This table covers 9 crystals of space group P-3m1 that contain sulfur. For each crystal it gives the shear modulus, elastic constant C44, formation energy and longitudinal speed of sound. The values come from calculations with PBEsol in the unnamed plane-wave code.

```
crystal	shear modulus (GPa)	C44 (GPa)	formation energy (eV/atom)	longitudinal speed of sound (km/s)
K3NaS2O8	20.6	17.85	-1.948	4.8
CdPb2SeS2	24.8	32.81	-0.529	3.6
KTiS2	37.7	36.40	-1.403	6.0
Sr3SeS2	32.6	41.39	-2.163	4.8
Y2S3	18.2	44.16	-2.058	4.9
Pb3SeS2	31.9	49.73	-0.553	3.5
La3Sb2S	35.2	55.88	-1.557	4.2
Ge2SnS3	44.8	66.02	-0.336	5.1
Ge3SeS2	51.6	73.27	-0.267	5.2
```

The elastic constant C44 and the shear modulus tend to rise together. There may be exceptions. The tendency does not hold for Pb3SeS2 and KTiS2. The elastic constant C44 of Pb3SeS2 is 49.73 GPa, that of KTiS2 is 36.40 GPa. The shear modulus of Pb3SeS2 is 31.9 GPa, that of KTiS2 is 37.7 GPa, so it is lower for Pb3SeS2. No crystal in the table has a shear modulus above that of Ge3SeS2, which is 51.6 GPa. No crystal has one below that of Y2S3, which is 18.2 GPa.